Computed minimum optical phonon frequency and lattice parameter a of crystals of space group P3m1 that contain sulfur

We calculated the minimum optical phonon frequency and lattice parameter a of 14 crystals of space group P3m1 that contain sulfur with PET-OMAD-S. The calculations were run in UPET, and the results are collected in the table below. The mean atomic mass is not a result of the calculations. It follows directly from the chemical formula.

| crystal | mean atomic mass (u) | min. optical phonon at Γ (cm⁻¹) | a (Å) |
|---|---|---|---|
| ZnCd2SeS2 | 72.2 | 32.2 | 4.05 |
| CdPb2SeS2 | 111.7 | 46.7 | 4.08 |
| Zn5CdTe3S3 | 76.5 | 23.6 | 4.07 |
| CdHg3Se2S2 | 117.0 | 19.5 | 4.23 |
| Zn4Te2SeS | 78.5 | 22.4 | 4.09 |
| CdCu3Se2S2 | 65.6 | 30.1 | 3.75 |
| Cd6Te3Se2S | 103.9 | 18.6 | 4.41 |
| Ge2SnSe2S | 75.7 | 61.2 | 3.93 |
| ZnPb2SeS2 | 103.8 | 40.1 | 3.96 |
| Al2CS | 24.5 | 152.2 | 3.44 |
| Zn3SeS2 | 56.5 | 51.9 | 3.85 |
| Mg3SeS2 | 36.0 | 47.4 | 4.06 |
| MgCu3Se2S2 | 54.6 | −35.7 | 3.77 |
| SnPbSeS | 109.2 | 37.4 | 4.09 |

The largest lattice parameter a in the table belongs to Cd6Te3Se2S (4.41 Å). The smallest lattice parameter a belongs to Al2CS (3.44 Å). Broadly, the lattice parameter a follows the mean atomic mass: a higher mean atomic mass mostly goes with a larger lattice parameter a. Compare CdCu3Se2S2 with Mg3SeS2: the mean atomic mass of CdCu3Se2S2 is higher (65.6 u against 36.0 u), while its lattice parameter a is smaller (3.75 Å against 4.06 Å). This runs against the tendency. Averaged over the 3 crystals that contain tellurium, the lattice parameter a is 4.19 Å, compared with 3.93 Å for the rest.

When checking the phonon frequencies below, look first for negative entries. Each of them marks an imaginary frequency, which means the structure is not stable in the form listed.